## Films with (110) faces that contain copper, calculated surface energy and mean nearest-neighbour distance

This page collects calculated surface energy and mean nearest-neighbour distance for 9 films with (110) faces that contain copper. The calculations were carried out in MACE 0.3.16 at the MACE-MPA-0 level.

```
crystal,crystal structure,film,surface energy (J/m²),mean nearest-neighbour distance (Å)
CoNi2Cu3(110),Pmmm,6.2 Å,1.635,2.4762
Al2NiCu(110),P4/mmm,8.3 Å,1.226,2.4815
Ni2CuIr(110),Pmmm,6.4 Å,1.766,2.5502
NiCu3Ru(110),I4mm,3.6 Å,1.666,2.4147
La2CuSi(110),P4/mmm,10.3 Å,0.639,2.9632
CuSn4(110),Ccce,11.1 Å,0.357,2.7097
Cu2P2O7(110),C2/m,15.6 Å,0.307,1.6100
TiNiCu(110),I4mm,4.4 Å,1.592,2.3728
CuSnAs2(110),I-42d,8.2 Å,0.553,2.4365
```

For Ni2CuIr(110), a surface energy of 1.766 J/m² is calculated, which is the highest in the table. The lowest surface energy is that of Cu2P2O7(110), 0.307 J/m². Between surface energy and mean nearest-neighbour distance, no clear connection can be made out for these crystals. A mean surface energy of 1.577 J/m² is found for the 5 crystals that contain nickel, compared with 0.464 J/m² for the rest.